UPET was used to calculate density and volume per atom at the PET-MAD-S 1.6 level for 12 crystals of space group P-4m2 that contain selenium, and the table reports the values obtained. Mean atomic mass is listed for reference. It is determined by the formula and not by the calculations.

```
crystal     density (g/cm³)  volume per atom (Å³)  mean atomic mass (u)
Hg4Te3Se              7.702                 34.07                 158.0
ZrHfSe4               6.688                 24.23                  97.6
HgCdSe2               6.668                 29.32                 117.7
ZnPbSe2               5.914                 30.22                 107.6
LaNbSe4               5.838                 25.96                  91.3
Cd4Te3Se              5.634                 33.58                 113.9
Ba2CdSe2F2            5.511                 25.10                  83.3
Zn2TeSe               5.478                 25.56                  84.3
Cd4TeSeS2             5.249                 28.48                  90.0
Sr2CdSe2F2            5.124                 22.39                  69.1
Be2TeSe               4.700                 19.84                  56.1
Ca2CdSe2F2            4.597                 20.05                  55.5
```

Volume per atom ranges from 19.84 Å³ for Be2TeSe to 34.07 Å³ for Hg4Te3Se. In general, where the volume per atom is larger, the mean atomic mass is higher too. The tendency does not hold for Zn2TeSe compared with ZrHfSe4. Although the volume per atom of Zn2TeSe is larger (25.56 Å³ against 24.23 Å³), its mean atomic mass, 84.3 u, is lower than the 97.6 u of ZrHfSe4. Splitting the table into the 3 crystals that contain fluorine and the remainder gives mean volumes per atom of 22.51 Å³ and 27.92 Å³, respectively.